## Fluorine vacancies, calculated outward shift of the neighbours, maximum atomic spin moment, maximum shift of a host atom and maximum gap near the Fermi level

For 16 fluorine vacancies, we calculated the outward shift of the neighbours, maximum atomic spin moment, maximum shift of a host atom and maximum gap near the Fermi level with PBEsol, using the unnamed code. The results are collected in the table below.

```
crystal,crystal structure,defect,mean outward shift of neighbours (Å),max. spin moment of an atom (μB),max. shift of a host atom (Å),max. gap near the Fermi level (eV)
PH4F,P6_3mc,"F vacancy, cell of 35 atoms",-0.7,0.4,0.69,2.6
K2MnF4,I4/mmm,"F vacancy (6-fold site), cell of 27 atoms",-0.2,4.1,0.19,0.6
CdPtF6,R-3,"F vacancy, cell of 31 atoms",-0.1,0.4,0.32,0.9
BaCuF4,Cmc2_1,"F vacancy (site 1 of 4), cell of 23 atoms",-0.1,0.6,0.43,2.2
MnF2,P4_2/mnm,"F vacancy, cell of 23 atoms",-0.1,4.1,0.13,0.6
RbAsF6,R-3,"F vacancy, cell of 23 atoms",0.0,0.1,0.24,2.6
NaMgF3,Pnma,"F vacancy (4-fold site), cell of 39 atoms",0.0,0.0,0.07,5.2
CaF2,Pnma,"F vacancy (3-fold site), cell of 23 atoms",0.0,0.0,0.05,5.4
LaH2F,P6/mmm,"F vacancy, cell of 31 atoms",0.0,0.0,0.42,1.4
CuSnF6,P-1,"F vacancy (site 3 of 3), cell of 31 atoms",0.1,0.6,0.61,0.9
KBe2BO3F2,R32,"F vacancy, cell of 35 atoms",0.1,0.1,0.08,4.7
Cs3RbF4,Pm-3m,"F vacancy (next to 6 Cs), cell of 31 atoms",0.1,0.0,0.08,4.7
Rb3KH2F2,I4/mmm,"F vacancy, cell of 31 atoms",0.1,0.0,0.20,2.1
Na4CuPdF8,P-1,"F vacancy (site 3 of 4), cell of 27 atoms",0.1,0.7,0.76,1.3
Tl2SiF6,Fm-3m,"F vacancy, cell of 35 atoms",0.1,0.0,0.13,3.6
CuGeF6,P-1,"F vacancy (site 2 of 3), cell of 31 atoms",0.1,0.6,0.61,1.8
```

In most cases, the crystal with the larger maximum atomic spin moment has the smaller maximum gap near the Fermi level. Against the tendency, the maximum gap near the Fermi level of the F vacancy in PH4F is larger than that of the F vacancy in LaH2F (2.6 eV against 1.4 eV), even though the F vacancy in PH4F has the larger maximum atomic spin moment (0.4 μB against 0.0 μB).